The following table contains the calculated minimum direct gap and effective hole mass for 8 crystals of three elements. All values were obtained with PW91 in GPAW. Structural relaxation had been carried out beforehand with PBE, and those structures were used without change.

```
crystal   structure  minimum direct gap (eV)  hole mass (mₑ)
Cd2TeS           Cm                      0.4             0.2
Sc5In3N8       Pmm2                      1.0             0.7
HfGeO3         Amm2                      3.1             0.9
ZrGeO3         Amm2                      3.1             0.9
RbAgS        I4/mmm                      2.0             1.4
GeSnO3         Amm2                      2.1             1.8
ScGa3O6          R3                      3.2             2.0
CaCO3          R-3c                      5.1             2.7
```

Among these crystals, the minimum direct gap reached its maximum of 5.1 eV for CaCO3 and its minimum of 0.4 eV for Cd2TeS. On the whole, the minimum direct gap and the effective hole mass rose together: crystals whose minimum direct gap was larger mostly also had a larger effective hole mass.

An exception was HfGeO3, whose minimum direct gap of 3.1 eV exceeded the 2.0 eV of RbAgS, while its effective hole mass of 0.9 mₑ was smaller than the 1.4 mₑ of RbAgS. Grouping the crystals showed that the 5 that contain oxygen had an average minimum direct gap of 3.3 eV, while the remaining ones had an average of 1.1 eV.